### Table of maximum gap near the Fermi level, distance to the site's neighbours and change in volume per atom for sulfur-doped crystals

The following table covers 12 sulfur-doped crystals. The maximum gap near the Fermi level, distance to the site's neighbours and change in volume per atom given there were calculated in VASP 6.6.1 with PBE.

```
crystal    crystal structure                     defect  max. gap near the Fermi level (eV)  mean distance to neighbours (Å)  change in volume (%)
LaClO                 P4/nmm  S-doped, cell of 24 atoms                                3.07                             3.49                 0.458
TlI                rock salt  S-doped, cell of 32 atoms                                1.93                             3.08                −3.817
Sr2NCl                  R-3m  S-doped, cell of 28 atoms                                1.83                             2.89                 2.518
Sr2ZnP2                 Ibam  S-doped, cell of 30 atoms                                0.80                             2.74                −0.069
Na4AgCl5                Immm  S-doped, cell of 30 atoms                                2.30                             2.71                −0.692
YSc4InN6                  C2  S-doped, cell of 36 atoms                                0.80                             2.51                 2.875
Al5SbAs4                 R3m  S-doped, cell of 30 atoms                                0.22                             2.50                −0.208
Mg2SiGeN4                 Pc  S-doped, cell of 32 atoms                                2.39                             2.32                 4.500
GaAlN2                 P-4m2  S-doped, cell of 32 atoms                                2.09                             2.30                 4.468
Al2GaN3                   Cm  S-doped, cell of 36 atoms                                2.77                             2.28                 4.794
MnCoF4                  Cmm2  S-doped, cell of 24 atoms                                0.48                             2.18                 2.171
B2PN                      Cm  S-doped, cell of 24 atoms                                0.74                             1.94                 5.324
```

At 5.324 %, the change in volume per atom of S-doped B2PN is the largest in the table. That of S-doped TlI, at −3.817 %, is the smallest. There is a general tendency for the distance to the site's neighbours to be smaller where the change in volume per atom is larger. For S-doped Sr2NCl and S-doped Al5SbAs4 the tendency is reversed. The change in volume per atom is 2.518 % for S-doped Sr2NCl and −0.208 % for S-doped Al5SbAs4, while the distance to the site's neighbours is 2.89 Å and 2.50 Å, so that the distance to the site's neighbours of S-doped Sr2NCl is larger despite its larger change in volume per atom. Comparing S-doped LaClO with S-doped Na4AgCl5 gives a further counterexample: the change in volume per atom is 0.458 % for S-doped LaClO and −0.692 % for S-doped Na4AgCl5, whereas the distance to the site's neighbours is 3.49 Å for S-doped LaClO and 2.71 Å for S-doped Na4AgCl5, so the distance to the site's neighbours of S-doped LaClO is larger despite its larger change in volume per atom. Of the crystals in the table, 6 contain nitrogen. Their mean change in volume per atom is 4.080 %, while that of the others is −0.360 %.